## Density of states near the Fermi level and mean nearest-neighbour distance of crystals of two elements

This table gives calculated values of density of states near the Fermi level and mean nearest-neighbour distance for 16 crystals of two elements. The calculations were done with LDA in CP2K. Unlike the other columns, the mean atomic mass is simply worked out from the formula of each crystal.

| crystal | structure | DOS within 0.2 eV of the Fermi level (states/eV per atom) | mean atomic mass (u) | mean nearest-neighbour distance (Å) |
|---|---|---|---|---|
| YP2 | P6/mmm | 0.38 | 50 | 2.5678 |
| BiI | zinc blende | 1.19 | 168 | 3.1878 |
| LaCd4 | I4/mmm | 0.73 | 118 | 2.8839 |
| Al4Ag | I4/m | 0.34 | 43 | 2.7881 |
| SnC | R-3m | 0.10 | 65 | 1.8572 |
| CrB | Pnma | 0.80 | 31 | 1.9298 |
| Cr3B4 | Immm | 0.62 | 28 | 1.8952 |
| MgIn | R-3m | 0.36 | 70 | 3.0329 |
| TiCu | CsCl type | 1.09 | 56 | 2.6060 |
| MnTe | rock salt | 0.64 | 91 | 2.7947 |
| V3Ge | Pm-3n | 1.54 | 56 | 2.3983 |
| AlNi | R-3m | 0.38 | 43 | 2.4465 |
| Ge5Sn | I-4m2 | 0.02 | 80 | 2.4654 |
| AlSn | P3m1 | 0.47 | 73 | 2.8820 |
| LaNi5 | P6/mmm | 1.00 | 72 | 2.4640 |
| TiH2 | fluorite | 0.56 | 17 | 1.8769 |

Of the crystals in the table, BiI has the largest mean nearest-neighbour distance, at 3.1878 Å, and SnC has the smallest, at 1.8572 Å. The mean atomic mass and the mean nearest-neighbour distance tend to rise together in this table, although not without exception. Compared with Al4Ag, SnC has the higher mean atomic mass (65 u against 43 u), yet its mean nearest-neighbour distance of 1.8572 Å is smaller than the 2.7881 Å of Al4Ag.